The table lists elastic constant C11 and minimum optical phonon frequency for 18 crystals of three elements, all calculated at the MACE-MPA-0 level with MACE.

| crystal | structure | C11 (GPa) | min. optical phonon at Γ (cm⁻¹) |
|---|---|---|---|
| Al7GaNi4 | R3m | 172.53 | 72.11 |
| TiVC | R3m | 305.08 | 204.65 |
| CdBi2O6 | P4_2/mnm | 129.08 | 59.50 |
| Al2CoPt | P3m1 | 205.10 | 26.22 |
| TiNbRu2 | Heusler | 254.52 | 166.42 |
| Mg2AgPt | P4/mmm | 103.52 | 73.65 |
| EuSnN2 | P3m1 | 85.58 | 67.77 |
| CaNi2Se4 | spinel | 63.33 | 40.34 |
| Co2NiGe | Heusler | 230.23 | 175.78 |
| GdNi3B | Pm-3m | 240.32 | −75.42 |
| HfNbS4 | P-4m2 | 121.25 | 44.54 |
| Sn2SeS | R-3m | 75.65 | 15.33 |
| CoAg2Bi | Heusler | 49.98 | 39.89 |
| NbNiSi | P4_2/mmc | 205.84 | 12.99 |
| Li2MgPb | Heusler | 25.43 | 111.82 |
| CoNiRu2 | P-6m2 | 427.84 | 106.64 |
| GeCO4 | P4/nbm | 119.76 | 55.48 |
| Pd4SiGe | P-6m2 | 176.85 | −96.62 |

Here the elastic constant C11 gives no useful hint about the minimum optical phonon frequency. At 204.65 cm⁻¹, the minimum optical phonon frequency of TiVC is the highest in the set, while Pd4SiGe sits at the bottom with −96.62 cm⁻¹. For the phonon table: imaginary frequencies are given as negative numbers. If one is present, this form of the structure is not stable.